## Minimum optical phonon frequency, volume per atom and maximum zone-centre phonon frequency without LO shift results for crystals of space group Pm

Calculations with PET-OMat-S in UPET 0.3.1 were carried out for 15 crystals of space group Pm. The table lists the resulting minimum optical phonon frequency, volume per atom and maximum zone-centre phonon frequency without LO shift. The mean atomic mass listed was obtained from the formula of each crystal.

| crystal | min. optical phonon at Γ (cm⁻¹) | mean atomic mass (u) | volume per atom (Å³) | max. phonon at Γ, no LO shift (cm⁻¹) |
|---|---|---|---|---|
| Ta2NbAsO10 | -76 | 49.3 | 13.747 | 906.7 |
| CoGeSnO4 | -83 | 44.9 | 17.478 | 718.3 |
| Ta3Nb2VN6 | 149 | 72.0 | 10.655 | 646.6 |
| In5BSbAs4P | -249 | 86.4 | 27.142 | 556.5 |
| FeCo6Ni | 100 | 58.5 | 10.958 | 277.1 |
| HfTiN | 81 | 80.1 | 13.984 | 575.2 |
| MnFe4Co | 137 | 56.2 | 11.317 | 307.1 |
| Al4TeSeS2 | 53 | 47.3 | 27.003 | 444.5 |
| MnAl5Co2AuPt | 61 | 70.0 | 13.445 | 358.9 |
| HfTi2Ni2Si3 | 96 | 59.5 | 14.678 | 468.9 |
| Mn3PdIrMo3 | 85 | 93.9 | 13.606 | 267.5 |
| Ni2PtSi2Ge | 65 | 73.5 | 13.300 | 384.7 |
| Fe3NiB4 | 193 | 33.7 | 7.934 | 769.0 |
| Mn3CoB4 | 203 | 33.4 | 8.207 | 744.1 |
| HfGe5N8 | 61 | 46.7 | 13.456 | 911.2 |

Crystals with a higher minimum optical phonon frequency generally had a smaller volume per atom. HfTi2Ni2Si3 and MnAl5Co2AuPt went against this trend. HfTi2Ni2Si3 had the higher minimum optical phonon frequency of the two (96 cm⁻¹ against 61 cm⁻¹), yet its volume per atom was larger: 14.678 Å³ against 13.445 Å³. Another departure from the tendency was recorded for HfTiN against HfGe5N8. Although HfTiN had the higher minimum optical phonon frequency of the two (81 cm⁻¹ versus 61 cm⁻¹), its volume per atom was larger than that of HfGe5N8 (13.984 Å³ versus 13.456 Å³). The highest minimum optical phonon frequency in the table belonged to Mn3CoB4, at 203 cm⁻¹, and the lowest to In5BSbAs4P, at -249 cm⁻¹. In the phonon table, imaginary frequencies were recorded as negative values. Any such value indicated that the structure was not stable in the form calculated.